**Values of ionisation energy, electron affinity and band gap for sheets that contain oxygen**

The following table covers 18 sheets that contain oxygen. It shows their calculated ionisation energy, electron affinity and band gap, obtained with rev-vdW-DF2 in Quantum ESPRESSO.

```
crystal	form	ionisation energy (eV)	electron affinity (eV)	band gap (eV)
ZnPtO2	2 layers	5.93	5.200	0.7
NiO2	2 layers	8.19	7.174	1.0
Tl4O3	single layer	4.79	3.680	1.1
MgSnO2	3 layers	5.14	3.860	1.3
SnPb2O3	2 layers	4.21	2.836	1.4
WO2	single layer	6.67	5.228	1.4
PbO	5 layers	4.36	2.846	1.5
Hg2MoO4	2 layers	7.09	5.101	2.0
MgSn2O3	single layer	4.96	2.877	2.1
SnPbCl2O2	single layer	7.16	5.063	2.1
CdH2O2	single layer	4.64	2.499	2.1
SnPbO2	single layer	4.84	2.411	2.4
Pb3SO6	2 layers	6.69	3.829	2.9
MgH2O2	single layer	4.71	1.717	3.0
PbSeO3	single layer	6.17	2.570	3.6
SnPHO3	2 layers	6.21	2.528	3.7
ScHO2	single layer	5.39	1.683	3.7
B2O3	3 layers	7.36	2.525	4.8
```

On the whole, a larger band gap goes with a smaller electron affinity in this table. A few crystals may not follow this. SnPbCl2O2 and SnPb2O3 go against this tendency. SnPbCl2O2 has the larger band gap of the two (2.1 eV and 1.4 eV), but its electron affinity of 5.063 eV is larger than that of SnPb2O3, which is 2.836 eV.

Another exception is Hg2MoO4 compared with Tl4O3. Hg2MoO4 has the larger band gap, 2.0 eV against 1.1 eV. Yet its electron affinity is larger, 5.101 eV compared with 3.680 eV. For the band gap, the two ends of the range are B2O3 and ZnPtO2. B2O3 sits at the top with 4.8 eV, and ZnPtO2 sits at the bottom with 0.7 eV.